Surface energy and band gap of films with (11-20) faces

This entry lists 14 films with (11-20) faces together with their surface energy and band gap, which I obtained from PBE calculations in Quantum ESPRESSO 7.5.

```
crystal,crystal structure,film,surface energy (J/m²),band gap (eV)
TaWN2(11-20),P-6m2,8.7 Å,2.0,0.0
NiCu(11-20),R-3m,5.0 Å,2.0,0.0
CoPd(11-20),R-3m,8.0 Å,1.7,0.0
FePd(11-20),R-3m,5.4 Å,1.6,0.0
BP(11-20),wurtzite,8.0 Å,1.6,1.1
SrMg2N2(11-20),P-3m1,3.6 Å,1.2,0.5
AlCu(11-20),R-3m,8.3 Å,1.1,0.0
Ga2CO(11-20),P3m1,10.0 Å,1.0,0.0
LaCuAg(11-20),P-6m2,11.5 Å,1.0,0.0
Pd2TeSe(11-20),P-6m2,4.1 Å,0.4,0.0
SrZn2Sb2(11-20),P-3m1,4.6 Å,0.4,1.3
ZnCdSeS(11-20),P3m1,6.2 Å,0.3,2.0
ZnTe(11-20),wurtzite,8.7 Å,0.2,2.0
CdHgSeS(11-20),P3m1,4.3 Å,0.1,1.7
```

For the 3 entries that contain selenium, the mean surface energy comes to 0.3 J/m², compared with 1.3 J/m² for all others. On the whole, the surface energy is lower where the band gap is larger. An exception I find is BP(11-20), whose band gap (1.1 eV) is larger than that of Pd2TeSe(11-20) (0.0 eV) while its surface energy (1.6 J/m²) is higher than that of Pd2TeSe(11-20) (0.4 J/m²).